Calculated formation energy, mean nearest-neighbour distance and density for crystals that contain titanium

The table holds calculated formation energy, mean nearest-neighbour distance and density for 9 crystals that contain titanium. All runs used PET-OMat-S in UPET.

```
crystal	structure	formation energy (eV/atom)	mean nearest-neighbour distance (Å)	density (g/cm³)
Ti3Si3N8	P-6	-1.169	1.7990	3.27
HfTiVN3	I4mm	-1.530	2.0744	8.63
TiCoPt2Si4	Pm	-0.527	2.4097	8.64
TiAl3Ni3W	R3m	-0.292	2.4967	7.53
TiPd6Si3Ge3	P-6m2	-0.300	2.5305	7.86
TiZnNiCu	P4mm	-0.226	2.5376	7.32
TiInAs2	P3m1	-0.205	2.5625	4.79
TiRu4Mo3	Cmmm	-0.136	2.6030	10.40
HfTi4Ta3Si8	Pmm2	-0.412	2.6098	7.50
```

Of all entries, TiRu4Mo3 shows the highest formation energy, -0.136 eV/atom. At the other end is HfTiVN3, with -1.530 eV/atom. I see a tendency for a larger mean nearest-neighbour distance to go with a higher formation energy. It is not without exceptions. I note an exception in HfTi4Ta3Si8 and TiZnNiCu. The mean nearest-neighbour distance is 2.6098 Å for HfTi4Ta3Si8 and 2.5376 Å for TiZnNiCu, and the formation energy is -0.412 eV/atom and -0.226 eV/atom, so the formation energy of HfTi4Ta3Si8 is lower.